A comparison of band gap, elastic constant C11 and Young's modulus across crystals of four elements

For this report I calculated the band gap, elastic constant C11 and Young's modulus of 9 crystals of four elements, using PBEsol in VASP, and the results are gathered in the table below.

| crystal | band gap (eV) | C11 (GPa) | Young's modulus (GPa) |
|---|---|---|---|
| LiSiBSe4 (I-4) | 2.555 | 65.15 | 49.0 |
| Li4BN2Cl (P4/mmm) | 2.439 | 72.23 | 23.1 |
| ScAl2GaN4 (R3m) | 1.274 | 494.70 | 388.4 |
| Na3LuCdSe4 (P-43m) | 0.951 | 51.81 | 26.0 |
| MgZnAl4Te8 (F-43m) | 0.622 | 67.64 | 56.6 |
| Cu2HgSiS4 (I-42m) | 0.501 | 112.26 | 81.0 |
| LaScInN3 (I4mm) | 0.230 | 280.13 | 171.3 |
| LiAgPbN2 (P-4m2) | 0.000 | 142.17 | 91.9 |
| BaNa2NCl (P4/mmm) | 0.000 | 65.95 | 51.0 |

The elastic constant C11 is highest for ScAl2GaN4, at 494.70 GPa, and lowest for Na3LuCdSe4, at 51.81 GPa. On the whole, crystals with a higher elastic constant C11 also have a higher Young's modulus, although the pattern is not perfect. Li4BN2Cl and LiSiBSe4 are a case where the tendency fails, since Li4BN2Cl has the higher elastic constant C11 (72.23 GPa compared with 65.15 GPa) but a Young's modulus that is lower (23.1 GPa compared with 49.0 GPa). If the table is split into the 5 crystals that contain nitrogen and the remainder, the mean elastic constant C11 is 211.04 GPa for the first group and 74.22 GPa for the second. The band gaps here come from PBEsol, which usually underestimates them compared with measurement.